# Calculated maximum atomic spin moment and formation energy for crystals of three elements

The maximum atomic spin moment and formation energy shown here for 9 crystals of three elements were obtained by calculation, with PBE as the method and GPAW 26.7.0 as the program. The column for mean atomic mass is determined by the formula alone, not by the calculations.

| crystal | structure | max. spin moment of an atom (μB) | mean atomic mass (u) | formation energy (eV/atom) |
|---|---|---|---|---|
| Cu2SiO4 | I4_1/amd | 0.602 | 31 | -1.3367 |
| TiNbO4 | P2_1/c | 0.376 | 34 | -2.5939 |
| ZrFeO3 | R3c | 3.365 | 39 | -2.3403 |
| MnAlNi6 | P4/mmm | 3.082 | 54 | -0.2692 |
| AlCo4Ge | P-6m2 | 1.073 | 56 | -0.1173 |
| Cr2PI | Amm2 | 2.892 | 65 | -0.0137 |
| Ga2Co3Ag3 | Pmmm | 1.626 | 80 | 0.1506 |
| MnZnTe2 | P-3m1 | 4.048 | 94 | -0.0890 |
| Hf3Ti2Ta3 | Pmmm | 0.470 | 147 | 0.1586 |

The highest formation energy in the table belongs to Hf3Ti2Ta3, at 0.1586 eV/atom, and the lowest to TiNbO4, at -2.5939 eV/atom. On the whole, crystals with a higher formation energy also have a higher mean atomic mass, though the pattern is not without exceptions.

The tendency does not always hold. For Cu2SiO4 the formation energy is -1.3367 eV/atom, for TiNbO4 it is -2.5939 eV/atom. The mean atomic mass of Cu2SiO4 is 31 u, which is lower than the 34 u of TiNbO4. Among the crystals, 3 contain oxygen. Their mean formation energy is -2.0903 eV/atom, whereas that of the others is -0.0300 eV/atom.